Here 13 crystals of two elements are listed with elastic constant C12 and Young's modulus. These values were calculated in the unnamed plane-wave code with PBEsol.

\begin{tabular}{lrr}
\hline
crystal & C12 (GPa) & Young's modulus (GPa) \\
\hline
LiMg (CsCl type) & 21.05 & 42.4 \\
CaCd2 (P6\_3/mmc) & 28.20 & 73.6 \\
In2Se3 (P-3m1) & 29.81 & 29.2 \\
Hf2C (CdI2 type) & 53.16 & 178.7 \\
CdS (rock salt) & 54.67 & 100.2 \\
YH2 (fluorite) & 64.86 & 131.3 \\
W2P3 (P-6m2) & 85.81 & 251.3 \\
NaPt2 (cubic Laves) & 102.69 & 196.8 \\
TaP (WC type) & 125.37 & 331.4 \\
GaCo (CsCl type) & 177.81 & 199.9 \\
Ni3O4 (Fd-3m) & 193.20 & 163.7 \\
AlPt3 (Cu3Au type) & 199.98 & 283.3 \\
TiPt3 (Cu3Au type) & 206.77 & 324.5 \\
\hline
\end{tabular}

The table shows a tendency. As the Young's modulus grows, the elastic constant C12 mostly grows as well. One exception is W2P3. Its Young's modulus of 251.3 GPa exceeds the 163.7 GPa of Ni3O4. Its elastic constant C12, 85.81 GPa, is nevertheless lower than the 193.20 GPa of Ni3O4. The Young's modulus ranges from 29.2 GPa for In2Se3 to 331.4 GPa for TaP.